**Electron affinity, ionisation energy and minimum direct gap across a set of films that contain silver**

Here we collect 16 films that contain silver and list their electron affinity, ionisation energy and minimum direct gap. All values were calculated with PBE, using CP2K 2026.2. Keep in mind that the structures were not relaxed with the same method: the relaxation was done with PBEsol.

| crystal | crystal structure | film | electron affinity (eV) | ionisation energy (eV) | minimum direct gap (eV) |
|---|---|---|---|---|---|
| LiCo2AgO4(010) | C2/m | 5.7 Å | 4.216 | 4.4 | 0.289 |
| Ag2O3(010) | Fdd2 | 12.8 Å | 6.663 | 6.9 | 0.325 |
| AgP2(001) | P2_1/c | 14.2 Å | 4.961 | 5.2 | 0.397 |
| CuAgS(010) | Cmcm | 13.5 Å | 4.516 | 4.8 | 0.697 |
| GaAgBrN(11-20) | R3m | 10.0 Å | 5.491 | 6.2 | 0.727 |
| AgBiS2(11-20) | R-3m | 8.0 Å | 3.842 | 4.7 | 0.861 |
| YAgTe2(100) | P-42_1m | 13.8 Å | 4.392 | 5.3 | 0.880 |
| GaAgO2(11-20) | P3m1 | 7.8 Å | 5.200 | 6.1 | 0.966 |
| LaAgSO(100) | P4/nmm | 8.1 Å | 2.724 | 4.0 | 1.292 |
| BaTiAg2Se4(010) | I222 | 7.5 Å | 4.341 | 5.6 | 1.297 |
| Ag2GeS3(010) | Cmc2_1 | 3.5 Å | 3.880 | 5.4 | 1.533 |
| Hf2AgN3(11-20) | R-3m | 9.8 Å | 2.627 | 4.4 | 1.786 |
| Ag3PS4(100) | Pmn2_1 | 11.3 Å | 3.810 | 5.6 | 1.808 |
| Ag2CO3(001) | P2_1/m | 4.9 Å | 4.322 | 5.8 | 1.949 |
| Na3Ag2Cl5(010) | Immm | 11.0 Å | 3.019 | 5.2 | 2.160 |
| KY2AgO4(010) | C2/m | 8.6 Å | 1.794 | 4.3 | 2.576 |

The electron affinity runs from 1.794 eV for KY2AgO4(010) up to 6.663 eV for Ag2O3(010). On the whole, ionisation energy and electron affinity move in the same direction here. Crystals with a higher ionisation energy mostly show a larger electron affinity. The tendency does not hold everywhere. Take Ag3PS4(100) and CuAgS(010): Ag3PS4(100) has the higher ionisation energy, 5.6 eV against 4.8 eV, but its electron affinity of 3.810 eV is smaller than the 4.516 eV of CuAgS(010). Another pair that goes against the trend is Ag2CO3(001) and AgP2(001). The ionisation energy of Ag2CO3(001) is higher, 5.8 eV versus 5.2 eV, but its electron affinity of 4.322 eV is smaller than the 4.961 eV of AgP2(001).